### Volume per atom, density, maximum zone-centre phonon frequency without LO shift and minimum optical phonon frequency computed for crystals that contain titanium

What follows are calculated volume per atom, density, maximum zone-centre phonon frequency without LO shift and minimum optical phonon frequency for 6 crystals that contain titanium. I did the calculations in VASP at the vdW-DF-cx level.

| crystal | structure | volume per atom (Å³) | density (g/cm³) | max. phonon at Γ, no LO shift (cm⁻¹) | min. optical phonon at Γ (cm⁻¹) |
|---|---|---|---|---|---|
| TiB2 | P6/mmm | 8.481 | 4.535 | 888 | 519.29 |
| TiCu | P4/mmm | 13.756 | 6.724 | 248 | 200.90 |
| Ti3Sn | Cu3Au type | 17.437 | 6.245 | 246 | 164.67 |
| Ti3Cu | Cu3Au type | 15.129 | 5.684 | 272 | 148.44 |
| Ti3Au | Cu3Au type | 16.282 | 8.684 | 267 | 148.42 |
| TiGeO3 | cubic perovskite | 11.411 | 4.904 | 581 | −234.92 |

Of all the crystals here, TiB2 has the highest maximum zone-centre phonon frequency without LO shift, 888 cm⁻¹, and Ti3Sn the lowest maximum zone-centre phonon frequency without LO shift, 246 cm⁻¹. Where the maximum zone-centre phonon frequency without LO shift is higher, the volume per atom is mostly smaller. One case that goes against this is Ti3Cu and TiCu: Ti3Cu has the higher maximum zone-centre phonon frequency without LO shift of the two (272 cm⁻¹ against 248 cm⁻¹), yet its volume per atom of 15.129 Å³ is larger than the 13.756 Å³ of TiCu. With a maximum zone-centre phonon frequency without LO shift of 248 cm⁻¹, TiCu is close to Ti3Sn at 246 cm⁻¹. Their volumes per atom, though, are 13.756 Å³ and 17.437 Å³. In the phonon table, I've written imaginary frequencies as negative numbers. Any negative entry therefore means the structure is not stable in this form.